### Point defects in crystals that contain germanium: maximum gap near the Fermi level and distance to the site's neighbours

The table lists maximum gap near the Fermi level and distance to the site's neighbours for 14 point defects in crystals that contain germanium, calculated at the r2SCAN level with the unnamed code.

```
crystal    crystal structure                                                            defect  max. gap near the Fermi level (eV)  mean distance to neighbours (Å)
CdCu2GeS4             Pmn2_1                                        Br-doped, cell of 32 atoms                                 0.2                           2.6606
Al6Ge5                  R-3c                                         P-doped, cell of 66 atoms                                 0.6                           2.5790
GeS2                   I-42d                                                             5% Te                                 2.2                           2.5463
MgGeP2                 I-42d                                        As-doped, cell of 32 atoms                                 1.7                           2.5044
Si2Ge3Sn               I-4m2  P-doped, +1% biaxial strain in the (001) plane, cell of 30 atoms                                 0.4                           2.4855
Si5Ge3                   R3m                                        Al-doped, cell of 32 atoms                                 0.5                           2.4323
Si7Ge3                    Cm                                         P-doped, cell of 30 atoms                                 0.8                           2.3493
Si3Ge3N8                 P-6                                         S-doped, cell of 42 atoms                                 2.5                           2.2451
ZnGeN2                Pna2_1                                         F-doped, cell of 32 atoms                                 2.4                           2.2208
MgGeN2                Pna2_1                                        In-doped, cell of 32 atoms                                 2.8                           2.1078
Si9Ge                     Cm                                                           11.1% B                                 0.4                           2.0730
GeN2                    Pa-3                                         F-doped, cell of 24 atoms                                 2.6                           2.0237
ZnGeO3                  Pnma                                        Si-doped, cell of 40 atoms                                 2.9                           1.8211
Si2GeO6                   C2                                                          12.5% Ga                                 5.1                           1.8153
```

The distance to the site's neighbours is largest for Br-doped CdCu2GeS4, at 2.6606 Å, and smallest for Si2GeO6 with 12.5% Ga, at 1.8153 Å. A larger maximum gap near the Fermi level tends to go with a smaller distance to the site's neighbours. Counter to this, the distance to the site's neighbours of GeS2 with 5% Te (2.5463 Å) is larger than that of Si9Ge with 11.1% B (2.0730 Å), although GeS2 with 5% Te has the larger maximum gap near the Fermi level (2.2 eV against 0.4 eV).